## Surface energy, ionisation energy, band gap and electron affinity in a set of films with (001) faces

Listed below are 6 films with (001) faces together with their surface energy, ionisation energy, band gap and electron affinity, each obtained from a PBE calculation in the unnamed code.

\begin{tabular}{lrrrrrr}
\hline
crystal & crystal structure & film & surface energy (J/m²) & ionisation energy (eV) & band gap (eV) & electron affinity (eV) \\
\hline
RbBH4(001) & F-43m & 10.4 Å & 0.09 & 6.5 & 5.60 & 0.9 \\
PbS(001) & rock salt & 9.0 Å & 0.24 & 4.5 & 1.01 & 3.5 \\
CaBr2(001) & rutile & 6.6 Å & 0.33 & 6.2 & 4.01 & 2.2 \\
MgSiO3(001) & C2/m & 22.2 Å & 1.44 & 6.0 & 2.70 & 3.3 \\
HfO2(001) & rutile & 14.6 Å & 1.78 & 5.6 & 3.58 & 2.0 \\
SiO2(001) & P4\_2/mnm & 8.1 Å & 2.45 & 6.8 & 2.43 & 4.4 \\
\hline
\end{tabular}

Of the crystals listed, RbBH4(001) has the largest band gap, at 5.60 eV, and PbS(001) the smallest band gap, at 1.01 eV. The electron affinity and the band gap broadly move in opposite directions: entries whose electron affinity is larger mostly have a band gap that is smaller. CaBr2(001) and HfO2(001) illustrate an exception: the electron affinity of CaBr2(001) (2.2 eV) is larger than that of HfO2(001) (2.0 eV), but the band gap of CaBr2(001) (4.01 eV) is larger than that of HfO2(001) (3.58 eV).